**Films with (100) faces: mean nearest-neighbour distance and surface energy**

We consider here 14 films with (100) faces, whose mean nearest-neighbour distance and surface energy were computed with MACE-MPA-0 in MACE and are listed in the table that follows.

| crystal | crystal structure | film | mean nearest-neighbour distance (Å) | surface energy (J/m²) |
|---|---|---|---|---|
| TiVO4(100) | Pmn2_1 | 5.8 Å | 1.80 | 0.889 |
| WSi2(100) | I4/mmm | 8.1 Å | 2.55 | 2.796 |
| Sc3RuC4(100) | Immm | 8.2 Å | 1.85 | 1.756 |
| KFeNiAs2(100) | I-4m2 | 5.7 Å | 2.51 | 0.767 |
| GaInP2(100) | Pmn2_1 | 6.0 Å | 2.40 | 0.616 |
| Li3Mg2(100) | C2/m | 14.4 Å | 2.94 | 0.702 |
| VCrPt4(100) | C2/m | 4.2 Å | 2.68 | 1.915 |
| CaMnSi(100) | P4/nmm | 7.8 Å | 2.51 | 1.033 |
| AuPdSn8(100) | C222 | 6.6 Å | 2.80 | 0.414 |
| FeCoAs2(100) | Pmn2_1 | 6.8 Å | 2.29 | 1.414 |
| ScGaO3(100) | C2/m | 6.3 Å | 1.90 | 0.499 |
| FeNi3(100) | Pmmn | 8.0 Å | 2.44 | 2.231 |
| AlCu(100) | C2/m | 15.9 Å | 2.47 | 1.423 |
| FeSe2(100) | Pnnm | 21.2 Å | 2.32 | 1.156 |

One looks in vain here for a systematic link between the surface energy and the mean nearest-neighbour distance. No crystal in the table exceeds Li3Mg2(100) in mean nearest-neighbour distance (2.94 Å), and none falls below TiVO4(100) (1.80 Å).